### Calculated maximum atomic spin moments for crystals that contain iron

This table holds the calculated maximum atomic spin moments of 11 crystals that contain iron. The calculations were done in Quantum ESPRESSO 7.5 at the AM05 level. The atomic positions and cell shapes were relaxed with PBE first. No calculation is involved in the mean atomic mass. It is fixed by the formula.

```
crystal,max. spin moment of an atom (μB),mean atomic mass (u)
InFeH2O4 (Pm),3.74,30
Fe3CoB4 (Imm2),1.54,34
Fe5SiB2 (I4/mcm),2.04,41
LuAlFeO4 (R3m),3.25,46
Fe4C (Pm-3m),2.80,47
Fe8CN (Fm-3m),2.77,47
Fe4Si3Ge (R3),0.12,48
LuGaFeO4 (R3m),3.27,52
MnFeNi6 (P4/mmm),3.18,58
Fe3Au3O8 (R32),2.40,63
Fe2CoPd (P4/mmm),2.84,69
```

There is no clear connection between the maximum atomic spin moment and the mean atomic mass of these crystals. Splitting the table helps here: the 4 crystals that contain oxygen have an average maximum atomic spin moment of 3.17 μB, the other crystals one of 2.18 μB.